We look at 12 films that contain calcium. The table gives their band gap, ionisation energy and electron affinity. The values were calculated in GPAW 26.7.0 with HSE06@PBE. The atomic positions and cells had already been relaxed with PBE.

```
crystal          crystal structure                    film  band gap (eV)  ionisation energy (eV)  electron affinity (eV)
CaZn2As2(10-11)              P-3m1                   9.7 Å            1.5                     5.1                   3.584
CaCd2As2(11-20)              P-3m1                   4.5 Å            1.6                     5.1                   3.478
Ca3BN3(110)                 P4/mmm                  12.6 Å            1.7                     3.5                   1.782
CaMg2Sb2(0001)               P-3m1                  15.2 Å            1.9                     4.3                   2.370
CaBe2CS(11-20)                P3m1                   6.9 Å            2.7                     4.0                   1.312
Ca2PbO4(010)                  Pbam                   9.9 Å            2.8                     6.3                   3.512
Ca3Se2S(11-20)               P-6m2                   6.1 Å            2.8                     5.1                   2.286
CaO(001)                 rock salt                   4.8 Å            4.0                     5.2                   1.172
SrCaBr4(11-20)                R-3m                  10.4 Å            4.8                     6.8                   1.967
BaCaF4(11-20)                 R-3m                   8.4 Å            7.5                     8.3                   0.777
SrCa2F6(110)                  Immm                   9.8 Å            8.5                     9.7                   1.163
CaF2(111)                        –  13 Å, F at the surface            8.7                     9.9                   1.188
```

As a rule, the electron affinity is smaller in the crystals whose band gap is larger. The rule is not strict. Not every pair follows the trend. Take Ca2PbO4(010) and Ca3BN3(110), with a band gap of 2.8 eV and 1.7 eV. The electron affinity values are 3.512 eV and 1.782 eV. So the electron affinity of Ca2PbO4(010) is larger, against the trend. Compare SrCaBr4(11-20) and CaBe2CS(11-20) as well. The band gap is 4.8 eV for SrCaBr4(11-20) and 2.7 eV for CaBe2CS(11-20). The larger band gap thus belongs to SrCaBr4(11-20). Even so, the electron affinity of SrCaBr4(11-20) (1.967 eV) is larger than that of CaBe2CS(11-20) (1.312 eV).